The table lists shear modulus, maximum zone-centre phonon frequency without LO shift, minimum optical phonon frequency and bulk modulus for 19 crystals that contain phosphorus, all calculated at the MACE-MPA-0+D3(BJ) level with MACE 0.3.16.

<table>
<tr><th>crystal</th><th>structure</th><th>shear modulus (GPa)</th><th>max. phonon at Γ, no LO shift (cm⁻¹)</th><th>min. optical phonon at Γ (cm⁻¹)</th><th>bulk modulus (GPa)</th></tr>
<tr><td>K2Hg2SbP</td><td>P-6m2</td><td>16</td><td>179</td><td>-37</td><td>28.78</td></tr>
<tr><td>CsCdP3O6</td><td>R3</td><td>15</td><td>1024</td><td>64</td><td>33.71</td></tr>
<tr><td>Al2In2Sb3P</td><td>Pmm2</td><td>22</td><td>396</td><td>42</td><td>56.84</td></tr>
<tr><td>Ga2In4Sb3P3</td><td>Cm</td><td>23</td><td>331</td><td>36</td><td>57.25</td></tr>
<tr><td>In8As5P3</td><td>P2</td><td>24</td><td>320</td><td>51</td><td>63.88</td></tr>
<tr><td>Al2Ga4Sb3P3</td><td>Pmm2</td><td>34</td><td>407</td><td>48</td><td>70.81</td></tr>
<tr><td>Ga5InAs5P</td><td>Cm</td><td>33</td><td>342</td><td>55</td><td>72.83</td></tr>
<tr><td>In7As2P3N2</td><td>Cm</td><td>27</td><td>480</td><td>45</td><td>74.24</td></tr>
<tr><td>Al3In2As4P</td><td>Imm2</td><td>30</td><td>401</td><td>51</td><td>76.86</td></tr>
<tr><td>Al3In2As3P2</td><td>R3m</td><td>30</td><td>421</td><td>40</td><td>77.15</td></tr>
<tr><td>Al3Ga3P5N</td><td>Cm</td><td>39</td><td>554</td><td>81</td><td>89.08</td></tr>
<tr><td>Al5InP6</td><td>P3m1</td><td>39</td><td>453</td><td>47</td><td>90.49</td></tr>
<tr><td>Al4As3P</td><td>Pmm2</td><td>37</td><td>404</td><td>89</td><td>92.46</td></tr>
<tr><td>AlB3PN3</td><td>Cm</td><td>46</td><td>1130</td><td>89</td><td>92.83</td></tr>
<tr><td>GaB3PN3</td><td>Pmm2</td><td>38</td><td>1100</td><td>44</td><td>99.46</td></tr>
<tr><td>CdAgPO4</td><td>Cmcm</td><td>30</td><td>1006</td><td>46</td><td>105.39</td></tr>
<tr><td>GaBP2</td><td>P3m1</td><td>48</td><td>545</td><td>122</td><td>107.36</td></tr>
<tr><td>Al2B3PN4</td><td>Imm2</td><td>117</td><td>913</td><td>181</td><td>213.76</td></tr>
<tr><td>TaNb2P3</td><td>Cm</td><td>131</td><td>346</td><td>100</td><td>263.23</td></tr>
</table>

Between K2Hg2SbP (28.78 GPa) and TaNb2P3 (263.23 GPa) lies the whole spread of bulk modulus in this table. The bulk modulus mostly follows the shear modulus: the higher the one, the higher the other, with some exceptions. Al3Ga3P5N and CdAgPO4 go against this: Al3Ga3P5N has the higher shear modulus (39 GPa against 30 GPa), yet its bulk modulus is lower, 89.08 GPa against 105.39 GPa. Averaged over the 4 crystals that contain antimony, the bulk modulus is 53.42 GPa, against 103.52 GPa for the rest. Negative values in the phonon frequencies below are imaginary frequencies written with a minus sign. Where one appears, the structure is not stable as given.